### Calculated values for crystals of space group P4/nmm, formation energy, shear modulus and elastic constant C33

This memo covers 11 crystals of space group P4/nmm. Their formation energy, shear modulus and elastic constant C33 come from PBEsol calculations run in VASP and are given in the table that follows.

```
crystal	formation energy (eV/atom)	shear modulus (GPa)	C33 (GPa)
WO3	-2.2074	100	240.53
RbLiO	-1.4317	12	3.87
ZrSiS	-1.3430	96	234.14
CsLiSe	-1.2107	13	28.35
ScInN2	-0.9447	122	317.70
CaLiSb	-0.9428	28	50.65
VRuN	-0.7255	182	502.13
NaSrP	-0.6234	11	44.62
TiAu	-0.4742	72	229.54
WSiGe	-0.2297	170	440.82
WMo	-0.0072	140	521.55
```

The shear modulus spans a range from 11 GPa for NaSrP up to 182 GPa for VRuN. Sorting by elastic constant C33 and by shear modulus gives broadly similar orders, since crystals with a higher elastic constant C33 tend to have a higher shear modulus. When NaSrP and RbLiO are compared, the tendency is reversed: NaSrP has the higher elastic constant C33, 44.62 GPa against 3.87 GPa, yet its shear modulus is lower, 11 GPa against 12 GPa. Splitting the table by whether the crystals contain lithium gives a mean shear modulus of 18 GPa for those 3 crystals and 112 GPa for the rest.